The table gives the defect formation energy and maximum shift of a host atom of 20 germanium vacancies in crystals that contain germanium, all of which I computed at the MACE-MPA-0 level using MACE.

| crystal | crystal structure | defect | defect formation energy (eV) | max. shift of a host atom (Å) |
|---|---|---|---|---|
| SiGe5C2 | P3m1 | Ge vacancy (next to 3 Ge and 1 Si), cell of 31 atoms | −0.03 | 0.425 |
| Si3Ge3Sn2 | Pm | Ge vacancy (next to 2 Ge and 2 Si), cell of 31 atoms | 0.83 | 2.308 |
| GeSb2Te4 | – | Ge vacancy, sheet, cell of 27 atoms | 1.01 | 0.214 |
| Co4Si3Ge | R3 | Ge vacancy, cell of 31 atoms | 1.16 | 0.136 |
| Si3Ge2C | P3m1 | Ge vacancy (site 2 of 2), cell of 23 atoms | 1.23 | 0.447 |
| W2Si3Ge | Amm2 | Ge vacancy, cell of 35 atoms | 1.24 | 0.131 |
| TiGe2 | Fddd | Ge vacancy, cell of 35 atoms | 1.42 | 0.188 |
| SiGe4 | R-3m | Ge vacancy (site 2 of 4), cell of 29 atoms | 1.89 | 0.442 |
| Si5Ge7 | Pm | Ge vacancy (site 5 of 7), cell of 23 atoms | 2.16 | 0.536 |
| Si3Ge | P3m1 | Ge vacancy (site 3 of 4), cell of 47 atoms | 2.20 | 2.176 |
| Si3Ge5 | P3m1 | Ge vacancy (site 2 of 5), cell of 31 atoms | 2.52 | 0.446 |
| Si5Ge3 | Cm | Ge vacancy (next to 1 Ge and 3 Si), cell of 31 atoms | 2.57 | 0.488 |
| Si7Ge | R3m | Ge vacancy, cell of 31 atoms | 2.57 | 0.268 |
| Si3Ge4Sn | P3m1 | Ge vacancy (site 4 of 4), cell of 31 atoms | 2.63 | 0.493 |
| SiGe | wurtzite | Ge vacancy, cell of 35 atoms | 2.79 | 0.223 |
| Ge3N4 | Fd-3m | Ge vacancy (6-fold site), cell of 27 atoms | 6.32 | 0.189 |
| Ge5SnN8 | Pm | Ge vacancy (site 1 of 5), cell of 27 atoms | 8.18 | 0.272 |
| YNbGe2O8 | I-4 | Ge vacancy (site 2 of 2), cell of 23 atoms | 9.69 | 0.373 |
| SiGe2SnO8 | P2 | Ge vacancy (site 2 of 2), cell of 23 atoms | 10.27 | 0.237 |
| GeSnO4 | P2_1/c | Ge vacancy, cell of 35 atoms | 10.79 | 0.175 |

The maximum shift of a host atom ranges from 0.131 Å for the Ge vacancy in W2Si3Ge to 2.308 Å for the Ge vacancy in Si3Ge3Sn2. Within this table, the maximum shift of a host atom and the defect formation energy appear to be unrelated. I find a similar maximum shift of a host atom for the Ge vacancy in TiGe2 and the Ge vacancy in Ge3N4, 0.188 Å against 0.189 Å, while the defect formation energy separates them clearly, 1.42 eV against 6.32 eV.

All defects are neutral, and their energies refer to atoms exchanged with the pure elements.